Below are calculated values of the band gap on the k-point mesh and maximum atomic spin moment for 12 crystals of space group R3. The method is r2SCAN, and the program is VASP. Before these calculations, the structures were relaxed with PBE+U. A gap below 0.1 eV counts as zero. The mean atomic mass is not a result of the calculations. It follows from the formula.

```
crystal      gap on the k-point mesh (eV)  mean atomic mass (u)  max. spin moment of an atom (μB)
Cr3AlB6O15                            3.0                    20                               2.9
CrAl3O6                               3.4                    23                               2.9
K2MnSi3O9                             2.3                    24                               2.9
V6MnPb2O18                            1.0                    39                               4.4
Ni3TeO6                               1.5                    40                               1.7
NaLuMn6O8                             0.6                    41                               4.4
CaVSb2O6                              0.4                    43                               1.0
Co2RhSbO6                             0.8                    44                               2.6
FeNi2ReO6                             0.2                    46                               4.0
ScMn2BiO6                             0.6                    46                               4.3
CrCo3Bi4O12                           0.0                    63                               2.9
VAg7O6                                0.5                    64                               0.0
```

The mean maximum atomic spin moment is 4.0 μB for the 4 crystals that contain manganese. It is 2.2 μB for the remaining crystals. Knowing the mean atomic mass of a crystal here says little about its maximum atomic spin moment.